**Table: volume per atom, formation energy and density of crystals that contain molybdenum**

Below: volume per atom, formation energy and density for 14 crystals that contain molybdenum, as calculated with LDA in VASP. Unlike the other columns, the mean atomic mass followed directly from the formula.

| crystal | mean atomic mass (u) | volume per atom (Å³) | formation energy (eV/atom) | density (g/cm³) |
|---|---|---|---|---|
| Mo3Sb7 (Im-3m) | 114 | 21.4 | -0.07 | 8.8 |
| WMoO5 (I4mm) | 51 | 17.3 | -2.18 | 4.9 |
| ZrMoSi2 (Pmm2) | 61 | 15.8 | -0.41 | 6.4 |
| Nb2WMo3 (P3m1) | 110 | 15.8 | -0.07 | 11.5 |
| NbMo7 (C2/m) | 96 | 15.3 | -0.05 | 10.3 |
| TiMo (CsCl type) | 72 | 14.9 | -0.08 | 8.0 |
| W2MoGe6 (C222) | 100 | 14.7 | -0.04 | 11.3 |
| WMoSi2Ge2 (C2/m) | 80 | 13.9 | -0.30 | 9.6 |
| WMoO6 (P4mm) | 47 | 13.6 | -2.38 | 5.7 |
| W2MoSi5Ge (C2) | 75 | 13.4 | -0.35 | 9.3 |
| MoSnO4 (Cmmm) | 46 | 11.6 | -2.03 | 6.7 |
| TaCo12Mo3 (R-3m) | 73 | 10.9 | -0.18 | 11.2 |
| HfMoN2 (P-6m2) | 76 | 10.4 | -1.29 | 12.1 |
| VMoN2 (P3m1) | 44 | 9.0 | -1.20 | 8.1 |

Crystals with a higher density mostly had a higher mean atomic mass as well. One case ran the other way: HfMoN2, with the higher density (12.1 g/cm³ against 8.8 g/cm³ for Mo3Sb7), had a mean atomic mass of 76 u, lower than the 114 u of Mo3Sb7. Although the atoms of Mo3Sb7 were heavier on average, it was the less dense of the two. Its volume per atom was 21.4 Å³, compared with 10.4 Å³ for HfMoN2, and density is mean atomic mass divided by volume per atom. That explained it fully. Another exception was found for VMoN2 and WMoO5. VMoN2 showed a higher density than WMoO5, 8.1 g/cm³ against 4.9 g/cm³, while its mean atomic mass was lower, 44 u against 51 u. Why WMoO5 was less dense than VMoN2 despite heavier atoms: each atom took up more room (17.3 Å³ against 9.0 Å³). With density equal to mean atomic mass over volume per atom, this was the full explanation. Averaged over the 3 crystals that contain oxygen, the density was 5.8 g/cm³, against 9.7 g/cm³ for the rest. The density ranged from 4.9 g/cm³ for WMoO5 up to 12.1 g/cm³ for HfMoN2.